# Comparison of mean nearest-neighbour distance and lattice parameter c across crystals of the NiAs type that contain antimony

Calculations with SevenNet-0 in SevenNet 0.13.0 gave the mean nearest-neighbour distance and lattice parameter c of the 8 crystals of the NiAs type that contain antimony shown below.

| crystal | mean nearest-neighbour distance (Å) | c (Å) |
|---|---|---|
| FeSb | 2.56 | 4.96 |
| PdSb | 2.78 | 5.62 |
| PtSb | 2.78 | 5.49 |
| NiSb | 2.60 | 5.13 |
| CrSb | 2.75 | 5.82 |
| AlSb | 2.88 | 6.74 |
| SbS | 2.88 | 7.78 |
| MnSb | 2.74 | 5.60 |

Where the lattice parameter c is larger, the mean nearest-neighbour distance is mostly larger too. CrSb and PtSb depart from this. CrSb has the larger lattice parameter c (5.82 Å against 5.49 Å), yet its mean nearest-neighbour distance is smaller (2.75 Å against 2.78 Å).